Results for films with (001) faces: ionisation energy and minimum direct gap

Below are 9 films with (001) faces with their ionisation energy and minimum direct gap. All values were calculated with HSE06@PBE in GPAW. Bear in mind that the structures were relaxed with a different method, PBE, before these runs.

```
crystal       crystal structure              film  ionisation energy (eV)  minimum direct gap (eV)
SiO2(001)              P4_12_12             8.9 Å                     9.5                      5.5
SiGe(001)                  Pmma   5.6 Å, H-capped                     5.6                      2.6
Al4GeO8(001)               C2/m             7.6 Å                     7.9                      3.4
WSBr(001)                 F-43m            10.1 Å                     4.9                      1.5
SnO2(001)                  Pbcn             7.9 Å                     8.6                      1.9
Si(001)                    Cmcm  19.1 Å, H-capped                     4.7                      1.2
HfO2(001)                  Pbca            15.3 Å                     8.4                      5.5
YNbO4(001)                 P2/c             5.3 Å                     8.5                      6.0
PbTe(001)             rock salt            16.4 Å                     4.8                      1.2
```

With an ionisation energy of 8.6 eV, SnO2(001) is very close to YNbO4(001) at 8.5 eV. Their minimum direct gap is another matter, at 1.9 eV and 6.0 eV respectively. In most cases a higher ionisation energy goes with a larger minimum direct gap, although there are exceptions. SnO2(001) has a higher ionisation energy than Al4GeO8(001) (8.6 eV against 7.9 eV), but its minimum direct gap, 1.9 eV, is smaller than that of Al4GeO8(001), 3.4 eV.